Calculated values of minimum optical phonon frequency, volume per atom, maximum zone-centre phonon frequency without LO shift and Debye temperature for crystals of space group R3m

The table below lists 11 crystals of space group R3m together with their minimum optical phonon frequency, volume per atom, maximum zone-centre phonon frequency without LO shift and Debye temperature, all of which were calculated with SevenNet-0+D3(BJ) in SevenNet 0.13.0.

<table>
<tr><th>crystal</th><th>min. optical phonon at Γ (cm⁻¹)</th><th>volume per atom (Å³)</th><th>max. phonon at Γ, no LO shift (cm⁻¹)</th><th>elastic Debye temperature (K)</th></tr>
<tr><td>LaScSb2O6</td><td>−64.11</td><td>17.9</td><td>709</td><td>211.19</td></tr>
<tr><td>Sb2As2Te5Se</td><td>14.47</td><td>28.3</td><td>189</td><td>134.52</td></tr>
<tr><td>Mg2Zn3Cd2Te7</td><td>16.23</td><td>31.3</td><td>276</td><td>160.79</td></tr>
<tr><td>In5As4P</td><td>30.29</td><td>27.8</td><td>314</td><td>214.86</td></tr>
<tr><td>Ga5As4P</td><td>39.91</td><td>22.3</td><td>347</td><td>273.53</td></tr>
<tr><td>AlGa4As5</td><td>40.50</td><td>22.9</td><td>311</td><td>278.19</td></tr>
<tr><td>AlGa4As4P</td><td>41.70</td><td>22.3</td><td>347</td><td>290.91</td></tr>
<tr><td>AlHgAsSe</td><td>44.64</td><td>25.5</td><td>319</td><td>195.26</td></tr>
<tr><td>AlInCdO4</td><td>65.00</td><td>12.5</td><td>634</td><td>332.40</td></tr>
<tr><td>Si6GeC7</td><td>90.67</td><td>10.5</td><td>855</td><td>867.11</td></tr>
<tr><td>Al2AsP</td><td>95.22</td><td>21.5</td><td>407</td><td>390.02</td></tr>
</table>

Si6GeC7 stands out with a Debye temperature of 867.11 K, the highest in the table, while the Debye temperature of Sb2As2Te5Se, at 134.52 K, is the lowest. The table suggests that the Debye temperature follows the minimum optical phonon frequency in the same direction, so that a higher minimum optical phonon frequency generally goes along with a higher Debye temperature. A counterexample is provided by AlHgAsSe, whose minimum optical phonon frequency of 44.64 cm⁻¹ is higher than the 39.91 cm⁻¹ of Ga5As4P, while its Debye temperature (195.26 K) is nevertheless lower than the 273.53 K of Ga5As4P. Negative entries in this table of phonon frequencies stand for imaginary frequencies, and their presence shows that the structure is not stable in this form.